### Calculated work function and mean nearest-neighbour distance for films that contain copper

With PBEsol in Quantum ESPRESSO, we calculate the work function and mean nearest-neighbour distance of 21 films that contain copper and list them below.

| crystal | crystal structure | film | work function (eV) | mean nearest-neighbour distance (Å) |
|---|---|---|---|---|
| CuRu3(111) | Cu3Au type | 4.3 Å | 5.25 | 2.53 |
| NiCuRu(010) | Imm2 | 3.6 Å | 5.10 | 2.45 |
| Ca2CuCl2O2(100) | I4/mmm | 7.7 Å | 5.06 | 2.26 |
| Cu2Pt(100) | I4/mmm | 4.1 Å | 5.06 | 2.48 |
| Cu3Au(111) | Cu3Au type | 6.5 Å | 4.98 | 2.57 |
| Ni3Cu2(110) | I4/mmm | 7.0 Å | 4.91 | 2.41 |
| NbCu(11-20) | NiAs type | 8.0 Å | 4.74 | 2.39 |
| ZnCu(110) | CsCl type | 8.2 Å | 4.73 | 2.52 |
| Al4CuRh(101) | – | 8 Å, Rh at the surface | 4.72 | 2.45 |
| ZrCuSi2(100) | P4/nmm | 3.7 Å | 4.70 | 2.36 |
| Al3CoCu(11-20) | P3m1 | 8.1 Å | 4.70 | 2.40 |
| Cu5Pt(010) | Cmmm | 21.5 Å | 4.68 | 2.53 |
| Al2CoCu(100) | Pmn2_1 | 8.2 Å | 4.66 | 2.41 |
| AlNiCuAg(110) | P4mm | 6.2 Å | 4.63 | 2.45 |
| Ni2Cu(110) | – | 7 Å, Cu at the surface | 4.62 | 2.45 |
| CuAu3Sn4(100) | C2/m | 16.1 Å | 4.60 | 2.67 |
| CuAg2Sn(010) | P2_1/m | 6.8 Å | 4.56 | 2.73 |
| ZnAl4Cu(100) | I422 | 12.2 Å | 4.39 | 2.51 |
| Co2NiCu2(001) | Immm | 6.2 Å | 4.36 | 2.39 |
| ScInCu2(110) | Heusler | 11.2 Å | 4.11 | 2.71 |
| Sr2CuO3(001) | Immm | 6.3 Å | 2.11 | 2.13 |

CuAg2Sn(010) has the largest mean nearest-neighbour distance in the table, 2.73 Å, and Sr2CuO3(001) has the smallest mean nearest-neighbour distance, 2.13 Å. Across the table, the work function and the mean nearest-neighbour distance vary without a clear pattern between them.